# Gap between filled and empty levels and substitution energy of silicon-doped crystals that contain oxygen

The table below lists the gap between filled and empty levels and substitution energy of 9 silicon-doped crystals that contain oxygen, all calculated with PBEsol in VASP.

| crystal | crystal structure | defect | gap between filled and empty levels (eV) | substitution energy (eV) |
|---|---|---|---|---|
| In2Ge2O7 | C2/m | Si-doped, cell of 33 atoms | 2.165 | −3.4 |
| ZrHfGe2O8 | I-4 | Si-doped, cell of 24 atoms | 4.090 | −3.0 |
| YNbGe2O8 | I-4 | Si-doped, cell of 24 atoms | 2.711 | −2.9 |
| AlGaCu2O4 | P-3m1 | Si-doped, cell of 32 atoms | 0.000 | −0.5 |
| Sc2GaInO6 | R3 | Si-doped, cell of 40 atoms | 0.000 | −0.4 |
| TiO2 | P4_2/mnm | Si-doped, cell of 24 atoms | 1.754 | 1.5 |
| AlInO3 | R3c | Si-doped, cell of 40 atoms | 0.000 | 2.2 |
| MgAl2O4 | R3m | Si-doped, cell of 28 atoms | 0.114 | 3.8 |
| AlPO4 | I-4 | Si-doped, cell of 30 atoms | 0.000 | 4.5 |

If we separate the 3 crystals that contain germanium from the rest, the mean gap between filled and empty levels is 2.989 eV in the first group and 0.311 eV in the second. A higher substitution energy mostly goes together with a smaller gap between filled and empty levels in this table, although some crystals depart from this. Compare Si-doped MgAl2O4 with Si-doped AlGaCu2O4. The substitution energy is 3.8 eV for Si-doped MgAl2O4 and −0.5 eV for Si-doped AlGaCu2O4, so that of Si-doped MgAl2O4 is higher. Even so, the gap between filled and empty levels of Si-doped MgAl2O4, 0.114 eV, is larger than that of Si-doped AlGaCu2O4, 0.000 eV. The defect energies assume neutral defects, with atoms exchanged with the pure elements.